**Films with (311) faces: electron affinity and band gap**

VASP calculations at the PBEsol level were carried out for 6 films with (311) faces, and the resulting electron affinity and band gap are tabulated below.

```
crystal     crystal structure             film  electron affinity (eV)  band gap (eV)
Si(311)               diamond  9.8 Å, H-capped                    3.77            1.2
Na2Te(311)       antifluorite            8.7 Å                    2.54            1.3
Sn(311)               diamond  7.9 Å, H-capped                    3.91            1.0
SrF2(311)            fluorite           10.4 Å                    1.44            5.5
Ge(311)               diamond  5.2 Å, H-capped                    3.28            1.8
Li2Te(311)       antifluorite           11.8 Å                    2.46            2.1
```

Crystals with a larger band gap tend to have a smaller electron affinity. This tendency is not followed by Ge(311) and Na2Te(311). Although Ge(311) has the larger band gap (1.8 eV against 1.3 eV), its electron affinity is larger (3.28 eV against 2.54 eV). Of all entries, the electron affinity is largest for Sn(311) (3.91 eV) and smallest for SrF2(311) (1.44 eV).